Calculations with PET-MAD-S 1.6, performed in UPET, yield the surface energy and mean nearest-neighbour distance of the 10 films with (11-20) faces listed below.

| crystal | crystal structure | film | surface energy (J/m²) | mean nearest-neighbour distance (Å) |
|---|---|---|---|---|
| CdHg2Se3(11-20) | P3m1 | 8.7 Å | 0.3 | 2.5979 |
| InCuTe2(11-20) | P3m1 | 4.4 Å | 0.3 | 2.5867 |
| LiAgCl2(11-20) | R-3m | 7.4 Å | 0.3 | 2.4564 |
| TaMoCN(11-20) | P3m1 | 4.4 Å | 2.8 | 2.0871 |
| TiNb2MoN4(11-20) | P-6m2 | 7.3 Å | 2.8 | 2.0862 |
| Hg5Se4S(11-20) | R3m | 4.3 Å | 0.2 | 2.5589 |
| Nb2C(11-20) | CdI2 type | 4.7 Å | 3.2 | 2.0991 |
| AlInAsP(11-20) | P3m1 | 6.2 Å | 0.7 | 2.4245 |
| Sr2IBrCl2(11-20) | R3m | 7.2 Å | 0.3 | 2.9282 |
| GaInAsP(11-20) | P3m1 | 4.1 Å | 0.5 | 2.3817 |

A larger mean nearest-neighbour distance goes, as a rule, with a lower surface energy. An exception is Sr2IBrCl2(11-20) compared with Hg5Se4S(11-20). Although Sr2IBrCl2(11-20) has the larger mean nearest-neighbour distance, 2.9282 Å against 2.5589 Å, its surface energy of 0.3 J/m² is higher than the 0.2 J/m² of Hg5Se4S(11-20).